# The calculated effective hole mass and lattice parameter a of a set of crystals of space group P4mm that contain oxygen

Using r2SCAN in the unnamed code, we calculated the effective hole mass and lattice parameter a of 12 crystals of space group P4mm that contain oxygen, and the results are collected in the table below.

| crystal | hole mass (mₑ) | a (Å) |
|---|---|---|
| TiSnPb2O6 | 0.63 | 5.63 |
| AgBiO2 | 0.61 | 4.03 |
| ZrSnO3 | 0.55 | 4.07 |
| SrTi2PbO6 | 1.52 | 3.91 |
| CaTi2PbO6 | 0.78 | 3.84 |
| CaTi2SnO6 | 0.67 | 3.78 |
| PbZrO3 | 0.60 | 4.13 |
| ZrTiPb2O6 | 0.57 | 5.65 |
| LaAg2BiSe2O2 | 0.69 | 4.07 |
| PbTiO3 | 0.54 | 3.84 |
| W2SO5 | 1.36 | 5.19 |
| HfTiPb2O6 | 0.56 | 5.65 |

In this table, the lattice parameter a does not rise or fall in any consistent way with the effective hole mass. The effective hole mass spans the range from 0.54 mₑ for PbTiO3 to 1.52 mₑ for SrTi2PbO6.